We calculated the densities of states near the Fermi level of 13 crystals of space group P3m1 that contain tantalum with PBE, using FLEUR MaX-R8.1, and collected the results in the table below. The structures come from an earlier relaxation with PBEsol. No calculation was needed for the mean atomic mass. It is fixed by each formula.

<table>
<tr><th>crystal</th><th>mean atomic mass (u)</th><th>DOS within 0.2 eV of the Fermi level (states/eV per atom)</th></tr>
<tr><td>Ti3Ta2</td><td>101.10</td><td>1.397</td></tr>
<tr><td>ZrHfTaN3</td><td>82.11</td><td>0.357</td></tr>
<tr><td>TaNbN2</td><td>75.47</td><td>0.249</td></tr>
<tr><td>TaV2CN2</td><td>53.81</td><td>0.499</td></tr>
<tr><td>TaWN2</td><td>98.20</td><td>0.785</td></tr>
<tr><td>TaWMoP3</td><td>92.28</td><td>0.449</td></tr>
<tr><td>Ta2W3C2N3</td><td>97.95</td><td>0.176</td></tr>
<tr><td>Hf3Ta2</td><td>179.47</td><td>1.327</td></tr>
<tr><td>Ta2VCN2</td><td>75.48</td><td>0.486</td></tr>
<tr><td>HfTaVN3</td><td>75.40</td><td>0.566</td></tr>
<tr><td>TaSiC2</td><td>58.26</td><td>0.488</td></tr>
<tr><td>TaMoN2</td><td>76.23</td><td>0.644</td></tr>
<tr><td>HfTa3Al2C2</td><td>99.92</td><td>0.321</td></tr>
</table>

The range of density of states near the Fermi level runs from 0.176 states/eV per atom for Ta2W3C2N3 up to 1.397 states/eV per atom for Ti3Ta2. Knowing the density of states near the Fermi level of a crystal in this table says little about its mean atomic mass. The mean density of states near the Fermi level is 0.394 states/eV per atom among the 5 crystals that contain carbon and 0.722 states/eV per atom among the others.

Keep in mind that some of these crystals have only been described on paper. The calculations do not tell us whether all of them can be made.